**Computed density, Drude plasma energy and c-axis product of resistivity and mean free path for crystals of space group I4/mmm that contain iridium**

For 10 crystals of space group I4/mmm that contain iridium, we calculated the density, Drude plasma energy and c-axis product of resistivity and mean free path with PBEsol, using VASP, and the results are collected in the table below.

```
crystal   density (g/cm³)  Drude plasma energy (eV)  c-axis product of resistivity and mean free path (×10⁻¹⁶ Ω m²)
BaIr2B2            10.438                       3.3                                                          37.063
BaIr2Bi2           12.241                       3.7                                                          14.273
Co4Ir              12.702                       5.6                                                           7.633
PtRhIr2            20.022                       8.6                                                           4.175
TiIr3              18.303                       5.1                                                           8.520
YIr2Si2            10.871                       4.4                                                          11.242
Cu3Ir              13.064                       3.4                                                          20.995
BaIr2P2             9.978                       4.3                                                          13.842
LuIr2Si2           12.888                       4.6                                                          11.254
LaIr2Si2           11.162                       4.0                                                          11.038
```

The highest Drude plasma energy in the table belongs to PtRhIr2 (8.6 eV), and the lowest belongs to BaIr2B2 (3.3 eV). In general, the c-axis product of resistivity and mean free path is smaller where the Drude plasma energy is higher, although the trend is not strict. An exception is LuIr2Si2: its Drude plasma energy is higher than that of LaIr2Si2 (4.6 eV against 4.0 eV), yet its c-axis product of resistivity and mean free path is larger (11.254 ×10⁻¹⁶ Ω m² against 11.038 ×10⁻¹⁶ Ω m²). Of the entries, 3 crystals contain barium, and their mean Drude plasma energy is 3.8 eV, whereas the remaining crystals average 5.1 eV.